The table below lists the distance to the site's neighbours and change in volume per atom of 9 point defects in crystals that contain germanium, all calculated with PBEsol in VASP.

| crystal | crystal structure | defect | mean distance to neighbours (Å) | change in volume (%) |
|---|---|---|---|---|
| Ca3GeO | Pm-3m | Cl-doped, cell of 40 atoms | 2.551 | 4.00 |
| SiGePbC | P3m1 | 11.1% Sb | 2.550 | 1.90 |
| Ti3Co3SiGe2 | P-62m | 11.1% Ru | 2.662 | 1.20 |
| TaSiGe | P3_212 | 11.1% Al | 2.749 | 0.53 |
| Ge | diamond | 6.25% P | 2.454 | -0.01 |
| SiGe3 | P6_3mc | Ga-doped, cell of 32 atoms | 2.416 | -0.10 |
| CdGeO3 | R-3c | Si-doped, cell of 40 atoms | 1.836 | -1.40 |
| GeSnO4 | Cmmm | Si-doped, cell of 24 atoms | 1.837 | -2.00 |
| Si5GeN8 | Cc | B-doped, cell of 28 atoms | 1.593 | -2.39 |

Of all the crystals in the table, TaSiGe with 11.1% Al has the largest distance to the site's neighbours, 2.749 Å, and B-doped Si5GeN8 the smallest, 1.593 Å. There is a tendency for the change in volume per atom and the distance to the site's neighbours to rise together: crystals with a larger change in volume per atom usually have a larger distance to the site's neighbours. Cl-doped Ca3GeO and TaSiGe with 11.1% Al go against the tendency. Although the change in volume per atom of Cl-doped Ca3GeO is larger (4.00 % versus 0.53 %), its distance to the site's neighbours is smaller than that of TaSiGe with 11.1% Al (2.551 Å versus 2.749 Å).